Entries: 13 lanthanum-doped crystals. For each, substitution energy, change in volume per atom and distance to the site's neighbours as calculated with PBE (GPAW).

| crystal | crystal structure | defect | substitution energy (eV) | change in volume (%) | mean distance to neighbours (Å) |
|---|---|---|---|---|---|
| ZrSiC2 | P6_3mc | La-doped, cell of 32 atoms | 2.8 | 2.2 | 2.36 |
| CaCeZr2O7 | Imma | La-doped, cell of 44 atoms | 2.7 | 3.5 | 2.46 |
| SrC2 | I4/mmm | La-doped, cell of 24 atoms | -0.3 | -2.3 | 2.85 |
| SrIn2P2 | P6_3/mmc | La-doped, cell of 30 atoms | 0.2 | 0.5 | 3.03 |
| CeB6 | Pm-3m | La-doped, cell of 28 atoms | -0.2 | 0.7 | 3.03 |
| Ca2Ge | I4/mmm | La-doped, +1.5% biaxial strain in the (001) plane, cell of 24 atoms | 0.2 | 0.1 | 3.13 |
| SrGe2 | CdI2 type | La-doped, cell of 27 atoms | -0.2 | -1.0 | 3.16 |
| BaSi2 | CdI2 type | La-doped, cell of 27 atoms | -0.5 | -2.1 | 3.25 |
| Li | bcc | La-doped, cell of 54 atoms | 0.8 | 1.9 | 3.27 |
| BaCuRuAs2 | I-4m2 | La-doped, cell of 25 atoms | -0.1 | -2.7 | 3.36 |
| SrAlGaTe4 | I222 | La-doped, cell of 28 atoms | 0.4 | -1.8 | 3.42 |
| SrGa2 | P6/mmm | La-doped, cell of 24 atoms | -0.4 | -1.4 | 3.43 |
| RbCu4S3 | P4/mmm | La-doped, cell of 32 atoms | -1.4 | -5.6 | 3.57 |

La-doped ZrSiC2 has the highest substitution energy in the table, 2.8 eV. La-doped RbCu4S3 has the lowest, -1.4 eV. Where the change in volume per atom is larger, the substitution energy is mostly higher too. Counterexample: change in volume per atom of La-doped CeB6 is larger than that of La-doped SrAlGaTe4 (0.7 %, -1.8 %), yet the substitution energy of La-doped CeB6 is lower (-0.2 eV, 0.4 eV). One more deviation concerns La-doped SrGa2 and La-doped BaCuRuAs2. Of the two, La-doped SrGa2 has the larger change in volume per atom, -1.4 % to -2.7 %. Its substitution energy (-0.4 eV) is nevertheless lower than that of La-doped BaCuRuAs2 (-0.1 eV).